Listed: formation energy, bulk modulus and density of 8 crystals that contain oxygen, computed with SevenNet-0 in SevenNet. The mean atomic mass is not a calculated result. It follows from the formula.

```json
[
  {"crystal": "In2CO (P3m1)", "formation energy (eV/atom)": -0.10, "bulk modulus (GPa)": 108.66, "density (g/cm³)": 6.317, "mean atomic mass (u)": 64.41},
  {"crystal": "ZnSnO3 (R32)", "formation energy (eV/atom)": -1.54, "bulk modulus (GPa)": 153.39, "density (g/cm³)": 6.478, "mean atomic mass (u)": 46.42},
  {"crystal": "HfCd2SnO6 (R3)", "formation energy (eV/atom)": -2.01, "bulk modulus (GPa)": 153.21, "density (g/cm³)": 7.881, "mean atomic mass (u)": 61.80},
  {"crystal": "InAuO3 (C2/c)", "formation energy (eV/atom)": -0.82, "bulk modulus (GPa)": 67.61, "density (g/cm³)": 8.403, "mean atomic mass (u)": 71.96},
  {"crystal": "Cs2CuAuO2 (C2/m)", "formation energy (eV/atom)": -0.94, "bulk modulus (GPa)": 15.92, "density (g/cm³)": 5.295, "mean atomic mass (u)": 93.06},
  {"crystal": "Mg3ZnSi2O8 (R-3m)", "formation energy (eV/atom)": -2.58, "bulk modulus (GPa)": 173.23, "density (g/cm³)": 3.912, "mean atomic mass (u)": 23.03},
  {"crystal": "SrLaTiAlO6 (F-43m)", "formation energy (eV/atom)": -3.25, "bulk modulus (GPa)": 177.83, "density (g/cm³)": 5.667, "mean atomic mass (u)": 39.74},
  {"crystal": "TiSnPb2O6 (P4mm)", "formation energy (eV/atom)": -1.89, "bulk modulus (GPa)": 61.29, "density (g/cm³)": 7.536, "mean atomic mass (u)": 67.70}
]
```

A tendency is seen: as the bulk modulus rises, the mean atomic mass mostly falls. Against this trend, the mean atomic mass of InAuO3 (71.96 u) is higher than that of TiSnPb2O6 (67.70 u), even though the bulk modulus of InAuO3 (67.61 GPa) is higher than that of TiSnPb2O6 (61.29 GPa). At 177.83 GPa, the bulk modulus of SrLaTiAlO6 is the highest in the table. The lowest is that of Cs2CuAuO2, at 15.92 GPa.